Computed volume per atom and formation energy of selected crystals that contain barium

We calculated the volume per atom and formation energy of 12 crystals that contain barium with PBEsol, using VASP. The results are summarized in the table. The mean atomic mass comes from the formula of each crystal rather than from the calculations.

| crystal | structure | mean atomic mass (u) | volume per atom (Å³) | formation energy (eV/atom) |
|---|---|---|---|---|
| BaSr3 | Fm-3m | 100.0 | 53.000 | 0.005 |
| Ba3BiN | P6_3/mmc | 127.0 | 32.668 | −0.929 |
| BaSr3S6 | Imm2 | 59.3 | 25.179 | −1.664 |
| BaHfPCl | R3m | 95.6 | 24.049 | −1.213 |
| Ba3ZrPb2O9 | P-3m1 | 70.8 | 15.358 | −2.328 |
| Ba3ZrPb2O9 | P4/mmm | 70.8 | 15.300 | −2.337 |
| Ba3Sn2O7 | I4/mmm | 63.5 | 15.297 | −2.434 |
| Ba4TiRuO8 | Cmmm | 59.0 | 14.931 | −2.665 |
| Ba2NbSnO6 | I4/m | 58.2 | 14.624 | −2.623 |
| Ba2LaTlCu2O7 | Pmm2 | 65.9 | 14.591 | −1.939 |
| Ba2Sr2ZrHf3O12 | P4mm | 63.4 | 14.130 | −3.457 |
| BaHfNiO4 | I4mm | 62.6 | 12.900 | −2.424 |

Of all entries, BaHfNiO4 shows the smallest volume per atom, 12.900 Å³, while BaSr3 shows the largest, 53.000 Å³. Crystals with a larger volume per atom tend to have a higher formation energy as well. The trend does not hold for Ba3Sn2O7 and Ba2LaTlCu2O7. Although Ba3Sn2O7 has a larger volume per atom (15.297 Å³ versus 14.591 Å³), its formation energy is lower, at −2.434 eV/atom compared with −1.939 eV/atom.

Some of these crystals exist only on paper, and calculations of this kind do not show which of them can be made.